Computed Fermi velocity and density of states near the Fermi level of crystals that contain platinum

Here is a table of 10 crystals that contain platinum with their Fermi velocity and density of states near the Fermi level, all calculated with optB88-vdW in SIESTA 5.4.2. The atomic positions and cell shapes were taken from a prior PBEsol relaxation.

| crystal | structure | mean Fermi velocity (×10⁵ m/s) | DOS within 0.2 eV of the Fermi level (states/eV per atom) |
|---|---|---|---|
| PtIrSi | half-Heusler | 10.487 | 0.30 |
| PtSn | NiAs type | 9.509 | 0.37 |
| PdPtSi | I-4m2 | 7.096 | 0.42 |
| NiPtSi | I-4m2 | 5.827 | 0.50 |
| CoPtSi | half-Heusler | 5.685 | 0.51 |
| VPt3 | I4/mmm | 3.202 | 0.89 |
| CoNiPt | Imm2 | 3.202 | 0.95 |
| FeCoPt2 | P4/mmm | 3.509 | 0.96 |
| FeNiPt2 | Pmmm | 3.167 | 1.05 |
| NiPd2Pt | Pmm2 | 2.485 | 1.57 |

- NiPd2Pt has the highest density of states near the Fermi level, at 1.57 states/eV per atom, while PtIrSi has the lowest, at 0.30 states/eV per atom.
- The Fermi velocity and the density of states near the Fermi level broadly run in opposite directions here. A higher Fermi velocity usually means a lower density of states near the Fermi level, though not in every case.
- FeCoPt2 and VPt3 are a case where the trend breaks. Although FeCoPt2 has the higher Fermi velocity, at 3.509 ×10⁵ m/s versus 3.202 ×10⁵ m/s, its density of states near the Fermi level is higher, at 0.96 states/eV per atom versus 0.89 states/eV per atom.
- Splitting the table helps here: the 4 crystals that contain silicon average 0.43 states/eV per atom in density of states near the Fermi level, the others 0.96 states/eV per atom.